VASP 6.6.1 calculations at the PBE level provide the maximum gap near the Fermi level and maximum atomic spin moment listed here for 15 point defects in crystals that contain chlorine. PBEsol was used beforehand to relax the crystal structures.

```
crystal     crystal structure                                                             defect  max. gap near the Fermi level (eV)  max. spin moment of an atom (μB)
KCl                 rock salt                                         Te-doped, cell of 32 atoms                               3.582                             0.427
Mg3H2Cl4               I4/mmm                         Mg vacancy (4-fold site), cell of 35 atoms                               3.921                             0.105
Sr2NCl                   R-3m  C-doped, +1% biaxial strain in the (0001) plane, cell of 28 atoms                               0.836                             0.311
BaHCl                  P4/nmm                                   H interstitial, cell of 25 atoms                               2.571                             0.088
Ba2PCl                   R-3m                                                              25% O                               1.065                             0.215
Li6MgCl8                Fm-3m                         Cl vacancy (5-fold site), cell of 29 atoms                               3.572                             0.057
Cs6BrCl5                 Cmmm                                                             10% Se                               3.924                             0.483
Rb2ICl                 P4/mmm                                         Te-doped, cell of 32 atoms                               2.618                             0.376
LiCl                rock salt                                   H interstitial, cell of 33 atoms                               2.727                             0.312
Na6ICl5                  Cmmm                         Na vacancy (site 1 of 4), cell of 23 atoms                               4.498                             0.210
BaClF                  P4/nmm                                          S-doped, cell of 24 atoms                               3.871                             0.496
Cs2LiInCl4               P4mm                                         Te-doped, cell of 32 atoms                               2.352                             0.426
MgCdCl4                   I-4                                         Au-doped, cell of 30 atoms                               1.857                             0.417
RbKTiCl6                F-43m                                         Sb-doped, cell of 36 atoms                               1.363                             0.211
Ba2BrClF2                P4mm                                         Se-doped, cell of 24 atoms                               3.566                             0.483
```

For this set of crystals, maximum atomic spin moment and maximum gap near the Fermi level vary without any clear connection. The largest maximum atomic spin moment in the table belongs to S-doped BaClF (0.496 μB), the smallest to the Cl vacancy in Li6MgCl8 (0.057 μB). The maximum atomic spin moment of the Na vacancy in Na6ICl5 is 0.210 μB, close to the 0.211 μB of Sb-doped RbKTiCl6, yet the maximum gap near the Fermi level is 4.498 eV against 1.363 eV.